Listed below are the birefringence, elastic constant C12, effective electron mass and Poisson's ratio of 12 crystals of space group R-3m, each of them calculated at the PBEsol level with VASP.

| crystal | birefringence, extraordinary less ordinary index | C12 (GPa) | electron mass (mₑ) | Poisson's ratio |
|---|---|---|---|---|
| AgBiO2 | -0.307 | 62.26 | 0.4 | 0.418 |
| Ca2MgP2O8 | 0.042 | 70.28 | 0.5 | 0.400 |
| HfZnN2 | -0.321 | 139.59 | 0.6 | 0.379 |
| Ca2AuBrO2 | -0.052 | 51.06 | 0.5 | 0.338 |
| LiHF2 | 0.100 | 22.35 | 0.7 | 0.335 |
| BaSrF4 | 0.000 | 49.11 | 0.5 | 0.314 |
| LiInO2 | -0.179 | 83.94 | 0.3 | 0.300 |
| CsYF4 | 0.019 | 44.52 | 0.5 | 0.300 |
| Zn2Al3GaO8 | 0.030 | 126.75 | 0.3 | 0.288 |
| K4SeS | -0.001 | 12.38 | 0.3 | 0.287 |
| NaLaTe2 | -0.335 | 18.27 | 0.5 | 0.266 |
| ScAl2InN4 | 0.026 | 130.19 | 0.5 | 0.229 |

For the crystals considered here, knowing the effective electron mass says little about the birefringence, as no consistent relation between them can be seen. Averaging the birefringence separately gives 0.040 for the 3 crystals that contain fluorine and -0.122 for the rest of the table. The highest birefringence in the table is found for LiHF2, namely 0.100, and the lowest for NaLaTe2, namely -0.335.